# Films with (0001) faces that contain germanium: minimum direct gap and ionisation energy

Here are 10 films with (0001) faces that contain germanium, each with its minimum direct gap and ionisation energy as calculated by PBEsol. The calculations were run in VASP 6.6.1.

| crystal | crystal structure | film | minimum direct gap (eV) | ionisation energy (eV) |
|---|---|---|---|---|
| MgTi2GeO6(0001) | – | 9 Å, Ge at the surface | 2.647 | 6.17 |
| Ge(0001) | P6_3/mmc | 13.2 Å, H-capped | 0.197 | 4.21 |
| Ge15As2N18(0001) | – | 8 Å, As at the surface | 0.990 | 5.58 |
| SiGe(0001) | P6_3/mmc | 19.3 Å, H-capped | 0.743 | 4.43 |
| Ge4H(0001) | – | 13 Å, H-capped, H at the surface | 0.187 | 4.31 |
| Ge15Sb2N18(0001) | – | 8 Å, Sb at the surface | 0.713 | 5.15 |
| Ge3N4(0001) | – | 8 Å, N at the surface | 0.749 | 6.01 |
| GeSb2Te2Se2(0001) | R-3m | 13.0 Å | 0.580 | 4.26 |
| GeO2(0001) | P3_221 | 7.6 Å | 2.829 | 8.23 |
| Ge15P2N18(0001) | – | 8 Å, P at the surface | 1.010 | 5.78 |

The highest ionisation energy belongs to GeO2(0001) (8.23 eV), while Ge(0001) has the lowest (4.21 eV). As a rule of thumb, the ionisation energy follows the minimum direct gap here. A crystal whose minimum direct gap is larger mostly has an ionisation energy that is higher. Compare Ge(0001) and Ge4H(0001): the minimum direct gap is larger for Ge(0001) (0.197 eV, against 0.187 eV), while the ionisation energy is lower (4.21 eV, against 4.31 eV).